**Films that contain oxygen and their surface energy and electron affinity**

Listed here are 12 films that contain oxygen with their surface energy and electron affinity. The values come from calculations with PBE, run in GPAW.

```
crystal,crystal structure,film,surface energy (J/m²),electron affinity (eV)
Cu2GeO4(101),I-42m,4.1 Å,0.473,6.839
HfSiO4(010),Cmmm,9.8 Å,1.354,5.647
CaV2O6(010),C2/m,5.5 Å,0.298,4.690
ScInO3(11-20),R3c,5.5 Å,1.317,4.651
Mg3CdO4(010),C2/m,6.2 Å,1.629,3.733
CuBiSeO(100),P4/nmm,4.0 Å,0.318,3.485
La2MgTiO6(010),P2_1/c,8.5 Å,0.999,2.693
Ba2PbO4(001),I4/mmm,13.4 Å,0.536,2.567
MgO(0001),P6_3/mmc,12.7 Å,0.783,2.179
BaSeO4(100),Pnma,13.7 Å,0.442,2.170
CaO(110),rock salt,13.7 Å,1.472,1.429
RbClO3(11-20),R3m,6.1 Å,0.106,1.156
```

Cu2GeO4(101) shows the largest electron affinity in the table (6.839 eV), while RbClO3(11-20) shows the smallest (1.156 eV). The surface energy gives little guide to the electron affinity here.